Below are calculated values of the minimum direct gaps for 15 crystals that contain indium. The method throughout was PBE0@PBE, run in GPAW. The crystal structures had been relaxed beforehand with PBEsol. The mean atomic mass is not a calculated result. It follows directly from the formula.

| crystal | minimum direct gap (eV) | mean atomic mass (u) |
|---|---|---|
| AlInAs2 (R3m) | 1.88 | 73 |
| Ca3In2As4 (Pnnm) | 1.44 | 72 |
| AlGa4InAs6 (Cm) | 1.91 | 73 |
| Al3InO6 (R3) | 6.28 | 29 |
| AlGa2In3P6 (P3m1) | 2.23 | 58 |
| Al3InO6 (Pc) | 6.06 | 29 |
| AlIn3SbP3 (R3m) | 1.55 | 73 |
| In2Te3 (P6_1) | 2.16 | 122 |
| AlInAsP (Pmm2) | 2.42 | 62 |
| AlGaIn2O6 (P-6m2) | 4.49 | 42 |
| AlIn2AsP2 (Imm2) | 2.42 | 66 |
| Al3In2BN6 (Cm) | 3.37 | 34 |
| GaInBi2O6 (P-6m2) | 3.83 | 70 |
| YAl2InN4 (P-42m) | 3.76 | 39 |
| Y2GaInO6 (P-6m2) | 4.95 | 46 |

On the whole, crystals with a higher mean atomic mass have a smaller minimum direct gap. The tendency is not without exceptions. Compare In2Te3 and Ca3In2As4. Although In2Te3 has the higher mean atomic mass (122 u, with 72 u for Ca3In2As4), its minimum direct gap is larger, at 2.16 eV against 1.44 eV. Of the crystals listed, 5 contain oxygen. Their mean minimum direct gap is 5.12 eV, whilst the others come to 2.31 eV. For minimum direct gap, the extremes are Al3InO6 (R3) at 6.28 eV and Ca3In2As4 at 1.44 eV, the former being the largest and the latter the smallest in the set. Calculations of this kind do not show whether all of these crystals can be made, and some exist only on paper.